**Tabulated work function, surface energy and density of states near the Fermi level for films with (11-20) faces**

The following table gives the calculated work function, surface energy and density of states near the Fermi level of 16 films with (11-20) faces. The calculations were carried out with PBEsol in VASP 6.6.1.

```
crystal            crystal structure   film  work function (eV)  surface energy (J/m²)  DOS within 0.2 eV of the Fermi level (states/eV per atom)
TaWC(11-20)                     P3m1  9.2 Å                 4.1                   3.84                                                      0.668
TiVCN(11-20)                     R3m  5.9 Å                 4.0                   3.11                                                      0.594
TaC(11-20)                   WC type  4.5 Å                 4.1                   2.93                                                      0.550
NiCuRu2(11-20)                  R-3m  3.9 Å                 4.5                   2.77                                                      1.714
ZrNbN2(11-20)                  P-6m2  4.6 Å                 3.7                   2.67                                                      0.779
CoRh(11-20)                     R-3m  9.1 Å                 4.6                   2.61                                                      1.521
MoP(11-20)                  P6_3/mmc  8.0 Å                 4.5                   2.47                                                      0.782
Ti(11-20)                     P6/mmm  4.5 Å                 4.0                   2.12                                                      2.216
WN(11-20)                    WC type  5.7 Å                 4.5                   2.01                                                      0.337
CoNiSi2Ge2(11-20)                R3m  5.8 Å                 4.8                   1.45                                                      0.657
Sc2In(11-20)                P6_3/mmc  7.5 Å                 3.9                   1.28                                                      1.402
MgCu3(11-20)                    R-3m  4.1 Å                 3.7                   1.24                                                      0.363
Ni2AsP(11-20)                  P-6m2  8.7 Å                 5.1                   1.19                                                      0.549
In2Ni2Au(11-20)                 P3m1  6.4 Å                 4.6                   1.18                                                      0.588
Si3C(11-20)                      R3m  8.2 Å                 4.7                   1.04                                                      0.292
CsNdTe2(11-20)                  R-3m  4.6 Å                 4.4                   0.35                                                      1.810
```

Within this set of crystals, the density of states near the Fermi level shows no evident dependence on the work function. Of the crystals listed, 4 contain carbon. Their mean density of states near the Fermi level is 0.526 states/eV per atom, against 1.060 states/eV per atom for the others. The density of states near the Fermi level ranges from 0.292 states/eV per atom for Si3C(11-20) to 2.216 states/eV per atom for Ti(11-20).